The following table holds the bulk modulus, maximum zone-centre phonon frequency without LO shift, longitudinal speed of sound and Debye temperature of 9 crystals that contain calcium. Each value was obtained from a PET-OMat-S calculation in UPET.

```
crystal    structure  bulk modulus (GPa)  max. phonon at Γ, no LO shift (cm⁻¹)  longitudinal speed of sound (km/s)  elastic Debye temperature (K)
CaAuSb        P6_3mc                  46                                190.13                                 3.2                          197.8
SrCa2As2       P-3m1                  36                                207.18                                 4.3                          259.4
CaScGa8         C2/m                  57                                244.11                                 3.9                          222.9
Ca2PBr          R-3m                  34                                255.62                                 4.6                          293.1
CaZrAl8         C2/m                  65                                335.01                                 6.0                          399.7
CaHfPN           R3m                 112                                437.57                                 5.5                          414.1
Ca2PbN2       I4/mmm                  80                                489.36                                 5.1                          383.1
CaCr4CoO8      F-43m                 156                                686.04                                 7.2                          519.2
Ca2NiH4         Cmmm                  42                               1466.15                                 5.4                          451.5
```

Among these crystals, Ca2NiH4 reaches the highest maximum zone-centre phonon frequency without LO shift. The crystal with the lowest maximum zone-centre phonon frequency without LO shift is CaAuSb. Where the maximum zone-centre phonon frequency without LO shift is higher, the Debye temperature is usually higher too. CaScGa8 and SrCa2As2 form an exception. The maximum zone-centre phonon frequency without LO shift of CaScGa8 (244.11 cm⁻¹) is higher than that of SrCa2As2 (207.18 cm⁻¹). Even so, the Debye temperature of CaScGa8 (222.9 K) is lower than that of SrCa2As2 (259.4 K).